## Sheets that contain tungsten: mean nearest-neighbour distance and in-plane Young's modulus

Below are the mean nearest-neighbour distance and in-plane Young's modulus of 8 sheets that contain tungsten, each calculated with PET-OMat-S using UPET 0.3.1.

<table>
<tr><th>crystal</th><th>mean nearest-neighbour distance (Å)</th><th>in-plane Young's modulus (N/m)</th></tr>
<tr><td>WSe2</td><td>2.55</td><td>105</td></tr>
<tr><td>WMoTe4</td><td>2.76</td><td>76</td></tr>
<tr><td>NbWTe4</td><td>2.76</td><td>48</td></tr>
<tr><td>W2TeSe3</td><td>2.58</td><td>98</td></tr>
<tr><td>WMoSe4</td><td>2.54</td><td>97</td></tr>
<tr><td>NbWSeS3</td><td>2.46</td><td>88</td></tr>
<tr><td>WTe2</td><td>2.74</td><td>80</td></tr>
<tr><td>WTeSe</td><td>2.62</td><td>91</td></tr>
</table>

The highest in-plane Young's modulus in the table belongs to WSe2, at 105 N/m, and the lowest to NbWTe4, at 48 N/m. Where the mean nearest-neighbour distance is larger, the in-plane Young's modulus is usually lower. I note an exception in W2TeSe3 and NbWSeS3. The mean nearest-neighbour distance is 2.58 Å for W2TeSe3 and 2.46 Å for NbWSeS3, and the in-plane Young's modulus is 98 N/m and 88 N/m, so the in-plane Young's modulus of W2TeSe3 is higher.